The following table reports the defect formation energy and maximum shift of a host atom of 21 point defects in crystals that contain arsenic. All values were computed at the PET-MAD-S 1.6 level with UPET 0.3.1.

\begin{tabular}{lrrrr}
\hline
crystal & crystal structure & defect & defect formation energy (eV) & max. shift of a host atom (Å) \\
\hline
SrAg4SbAs & R3m & Ag-on-As antisite, cell of 28 atoms & 1.2 & 0.28 \\
Ga3Sb2As & P3m1 & H interstitial, cell of 25 atoms & 1.1 & 0.43 \\
GaInAsN & R3m & In-on-As antisite, cell of 28 atoms & 2.7 & 0.21 \\
LaPd2As2 & I4/mmm & Pd vacancy, cell of 24 atoms & 0.5 & 0.12 \\
NbMoAs2 & P-3m1 & As-on-Nb antisite (site 2 of 2), cell of 32 atoms & 3.7 & 0.26 \\
InMo6As & Pm-3 & As vacancy, cell of 31 atoms & 3.5 & 0.04 \\
InAs & wurtzite & In interstitial, −3\% biaxial strain in the (0001) plane, cell of 37 atoms & 1.7 & 0.18 \\
GaB2As3 & Imm2 & As-on-Ga antisite, cell of 30 atoms & 2.1 & 0.07 \\
Al3In3Sb2AsP3 & Pmm2 & Al vacancy (next to 3 P and 1 Sb), cell of 47 atoms & 2.1 & 2.24 \\
AlAs & rock salt & As vacancy, cell of 53 atoms & 0.1 & 0.23 \\
LaOs4As12 & Im-3 & Os vacancy, cell of 33 atoms & 3.0 & 0.13 \\
BaPtAs & P2\_13 & Pt vacancy, cell of 23 atoms & 1.5 & 0.18 \\
Ga3In2As5 & R3m & Cu interstitial, cell of 31 atoms & 1.4 & 0.12 \\
ScIrAs & P-62m & Ir interstitial, cell of 28 atoms & 3.0 & 0.84 \\
Ta2AsP & Imm2 & Li interstitial, cell of 37 atoms & 1.2 & 0.19 \\
AlGaInAs3 & P3m1 & Al-on-As antisite (next to 3 Al and 1 Ga), cell of 24 atoms & 3.6 & 0.10 \\
ZrHfSbAs & P6\_3mc & Sb-on-As antisite, cell of 32 atoms & 1.6 & 0.16 \\
Cu6Hg3As4S12 & R3 & Hg-on-As antisite (site 2 of 2), cell of 25 atoms & 0.6 & 0.37 \\
Ga3AlAs4 & Pm & Al vacancy (site 2 of 2), cell of 31 atoms & 3.9 & 0.20 \\
AlIn5As6 & Cm & As vacancy (site 3 of 6), cell of 35 atoms & 3.0 & 0.61 \\
BaRh2As2 & I4/mmm & Ba vacancy, cell of 24 atoms & 2.7 & 0.16 \\
\hline
\end{tabular}

The highest defect formation energy in the table is that of the Al vacancy in Ga3AlAs4, at 3.9 eV, whereas the As vacancy in AlAs, at 0.1 eV, has the lowest. In the present data, the defect formation energy gives no reliable indication of the maximum shift of a host atom.